Results for crystals of space group I4/mmm: phonon-limited resistivity at 300 K, electron mean free path at 300 K, volume per atom and density of states near the Fermi level

Below, the phonon-limited resistivity at 300 K, electron mean free path at 300 K, volume per atom and density of states near the Fermi level are listed for 11 crystals of space group I4/mmm. These values were obtained from calculations with r2SCAN in the unnamed code.

| crystal | resistivity from phonons at 300 K (μΩ cm) | electron mean free path at 300 K (nm) | volume per atom (Å³) | DOS within 0.2 eV of the Fermi level (states/eV per atom) |
|---|---|---|---|---|
| CuAg3 | 2 | 38.1 | 15.9 | 0.269 |
| Cu3Au | 3 | 32.3 | 13.0 | 0.276 |
| InCuPd2 | 4 | 32.5 | 15.2 | 0.237 |
| Ni3Sn | 7 | 13.6 | 12.6 | 0.613 |
| WSi2 | 10 | 52.6 | 13.4 | 0.069 |
| Ag3Sn | 10 | 11.8 | 18.9 | 0.277 |
| Ti2TaW5 | 13 | 5.0 | 16.1 | 1.030 |
| Nb3Cu2 | 21 | 5.9 | 15.6 | 0.586 |
| LaAl4 | 24 | 6.4 | 21.2 | 0.484 |
| Ta3Cu2 | 24 | 5.5 | 15.6 | 0.526 |
| V3Cu2 | 37 | 3.1 | 12.5 | 0.700 |

The electron mean free path at 300 K is longest for WSi2 (52.6 nm) and shortest for V3Cu2 (3.1 nm). Where the density of states near the Fermi level is higher, the electron mean free path at 300 K is mostly shorter. This does not hold for Ni3Sn and LaAl4. The density of states near the Fermi level of Ni3Sn is higher (0.613 states/eV per atom against 0.484 states/eV per atom), but its electron mean free path at 300 K is longer, at 13.6 nm against 6.4 nm.